## Electron affinity, band gap and ionisation energy of sheets that contain antimony, calculated values

The table below lists the electron affinity, band gap and ionisation energy of 6 sheets that contain antimony. I calculated all values with r2SCAN in VASP 6.6.1. All structures were first relaxed with LDA, and I used them as they were.

<table>
<tr><th>crystal</th><th>electron affinity (eV)</th><th>band gap (eV)</th><th>ionisation energy (eV)</th></tr>
<tr><td>Sb2S3</td><td>4.0</td><td>1.406</td><td>5.43</td></tr>
<tr><td>Sb2Se3</td><td>4.2</td><td>1.033</td><td>5.25</td></tr>
<tr><td>Sb2TeS2</td><td>4.3</td><td>0.892</td><td>5.21</td></tr>
<tr><td>Sb4Te3S3</td><td>4.3</td><td>0.762</td><td>5.08</td></tr>
<tr><td>Sb2Te2S</td><td>4.2</td><td>0.748</td><td>4.90</td></tr>
<tr><td>Sb2Te3</td><td>3.9</td><td>0.943</td><td>4.88</td></tr>
</table>

Among these crystals, the band gap of Sb2S3 is largest, at 1.406 eV, while that of Sb2Te2S is smallest, at 0.748 eV. In most cases, the crystal with the larger band gap also has the higher ionisation energy. Not every pair follows this. For Sb2Te3 the band gap is 0.943 eV and for Sb4Te3S3 it is 0.762 eV, so Sb2Te3 has the larger band gap, yet the ionisation energy of Sb2Te3, 4.88 eV, is lower than that of Sb4Te3S3, 5.08 eV.